### Calculated band gap and effective electron mass of crystals that contain oxygen

I ran PBEsol calculations in FLEUR MaX-R8.1 for 6 crystals that contain oxygen, and the table below gives the band gap and effective electron mass that came out of them. Before these calculations, the structures were relaxed with r2SCAN. Calculations with PBEsol usually underestimate band gaps compared with measurements.

```
crystal,structure,band gap (eV),electron mass (mₑ)
ScAlO3,R3c,4.693,2.647
HfCdMoO6,P312,2.115,1.256
LaScAl2O6,P4/mmm,1.988,0.703
SrMgO2,P4/mmm,1.802,0.266
KLaSn2O6,P4/mmm,1.458,0.207
AlInO3,I4/mcm,0.863,0.218
```

No crystal in the table has a band gap above that of ScAlO3, which is 4.693 eV, or below that of AlInO3, which is 0.863 eV. The band gap and the effective electron mass broadly go together here, so that a larger band gap usually comes with a larger effective electron mass. An example that does not follow the pattern is KLaSn2O6, whose band gap of 1.458 eV exceeds the 0.863 eV of AlInO3, while the effective electron mass of KLaSn2O6 (0.207 mₑ) is smaller than that of AlInO3 (0.218 mₑ).